The table below lists 14 crystals that contain tungsten with their Poisson's ratio and minimum optical phonon frequency, all of them calculated with SevenNet-l3i5 in SevenNet.

```
crystal            Poisson's ratio  min. optical phonon at Γ (cm⁻¹)
TaAlWMo (F-43m)             0.4123                           115.20
CoNiW2Si2 (R-3m)            0.4117                           110.33
HfTi2WSi4 (Pm)              0.3332                           105.04
Mg3Zn3W2N8 (Pm)             0.3428                            95.07
WMo3Si8 (C2/m)              0.3006                            90.48
W5SiB2 (I4/mcm)             0.3622                            86.64
RuWO5 (Amm2)                0.3329                            81.62
Ta2Co9W (P-3m1)             0.3291                            71.79
TaW2N3 (P-6m2)              0.3515                            68.86
TiTaWC3 (Imm2)              0.3118                            68.69
GaW4Se8 (F-43m)             0.3334                            59.74
Hf3W3Si2C4 (P3m1)           0.3459                            46.56
Al6CuW (P4/mmm)             0.3967                            41.70
CrW3MoN5 (P3m1)             0.4014                            22.91
```

Of all the crystals here, the Poisson's ratio is highest for TaAlWMo (0.4123) and lowest for WMo3Si8 (0.3006). If you try to line up the Poisson's ratios against the minimum optical phonon frequencies, no clear pattern comes out for these crystals. These calculations don't tell us whether all of these crystals can actually be made, and some of them exist only on paper.